In this exercise we look at 13 point defects in crystals that contain zirconium. For each one, the change in volume per atom, distance to the site's neighbours and density of states near the Fermi level were calculated with PBEsol, using VASP.

| crystal | crystal structure | defect | change in volume (%) | mean distance to neighbours (Å) | DOS within 0.4 eV of the Fermi level (states/eV per atom) |
|---|---|---|---|---|---|
| ZrH | P4_2/mmc | 12.5% Hf | -0.6 | 2.0034 | 0.546 |
| ZrTiVN3 | P3m1 | 16.7% C | 1.1 | 2.1517 | 0.473 |
| Zr2TiN3 | P2/m | 25% Nb | -2.2 | 2.1986 | 0.396 |
| Zr2HfN3 | P-3m1 | 16.7% C | 1.5 | 2.2763 | 0.289 |
| Zr2Hf5NbN8 | Pm | 12.5% O | 0.2 | 2.3280 | 0.308 |
| Zr3CN2 | I4/mmm | 10% O | 0.1 | 2.3715 | 0.256 |
| Zr2CuAgSi4 | P-4m2 | Cd-doped, cell of 32 atoms | 0.5 | 2.6272 | 0.314 |
| ZrCuSiAs | P4/nmm | 25% Ga | 0.5 | 2.7184 | 0.213 |
| SrZrB4C4 | P4/m | Ba-doped, cell of 40 atoms | 1.8 | 2.7837 | 0.119 |
| ZrZn4As2P2 | P4/mmm | 25% Te | 2.7 | 2.8128 | 0.198 |
| Ba2ZrTaO6 | P4/mmm | Na-doped, cell of 30 atoms | -1.1 | 2.9322 | 0.156 |
| ZrRuAs | P-62m | Nb-doped, cell of 27 atoms | -0.7 | 3.0189 | 0.531 |
| Zr3Sn | Pm-3n | Ge-doped, cell of 32 atoms | -1.0 | 3.0426 | 1.261 |

- Of all the crystals listed, Ge-doped Zr3Sn has the largest distance to the site's neighbours, 3.0426 Å, while ZrH with 12.5% Hf has the smallest, 2.0034 Å.
- In this set of crystals, knowing the density of states near the Fermi level tells us little about the distance to the site's neighbours.
- Splitting the table helps here. The 5 crystals that contain nitrogen average 2.2652 Å in distance to the site's neighbours, while the rest average 2.7424 Å.